The density, volume per atom and band gap given here for 6 crystals of two elements are results of rVV10 calculations run in VASP.

```
crystal  structure  density (g/cm³)  volume per atom (Å³)  band gap (eV)
CoCl2         C2/m             3.47                  20.7          0.404
Ga2O3         C2/m             5.60                  11.1          1.709
GeTe     rock salt             5.86                  28.4          0.546
WTe2          Pnma             8.92                  27.2          0.000
V3Ir         Pm-3n            10.28                  13.9          0.000
TaMo          Cmmm            13.29                  17.3          0.000
```

Crystals with a higher density tend to have a smaller band gap. Ga2O3 and CoCl2 are one exception to this tendency: Ga2O3 has the higher density (5.60 g/cm³ against 3.47 g/cm³), yet its band gap is larger (1.709 eV against 0.404 eV).